Table of mean nearest-neighbour distance and electron affinity for films that contain zirconium

Listed below are 11 films that contain zirconium with their mean nearest-neighbour distance and electron affinity. These are calculated values, obtained with r2SCAN in the unnamed code.

```
crystal         crystal structure    film  mean nearest-neighbour distance (Å)  electron affinity (eV)
Li2MgZrO4(100)              I-4m2   8.4 Å                                2.042                     1.2
ZrGeO4(100)                  C2/m  16.9 Å                                1.848                     2.9
ZrMoN2(11-20)               P-6m2   4.5 Å                                2.063                     3.4
ZrHf3O8(100)                 Cmmm   6.8 Å                                1.988                     3.2
ZrSO(101)                  P4/nmm   9.3 Å                                2.272                     3.9
ZrTiO4(100)                Pmn2_1   7.8 Å                                1.853                     3.3
ZrO2(010)                  Pca2_1  15.2 Å                                2.069                     3.4
BaZrO3(100)                I4/mcm  11.9 Å                                2.161                     2.1
ZrGe2O6(10-11)              P-31m  12.4 Å                                1.868                     3.6
Sr2ZrTiO6(100)               I4/m   8.4 Å                                2.046                     2.9
Zr3HfO8(010)                 Immm   6.9 Å                                1.990                     3.3
```

Of the crystals in the table, ZrSO(101) has the largest mean nearest-neighbour distance, at 2.272 Å, and ZrGeO4(100) has the smallest mean nearest-neighbour distance, at 1.848 Å. There is no evident connection between the electron affinity and the mean nearest-neighbour distance among these crystals.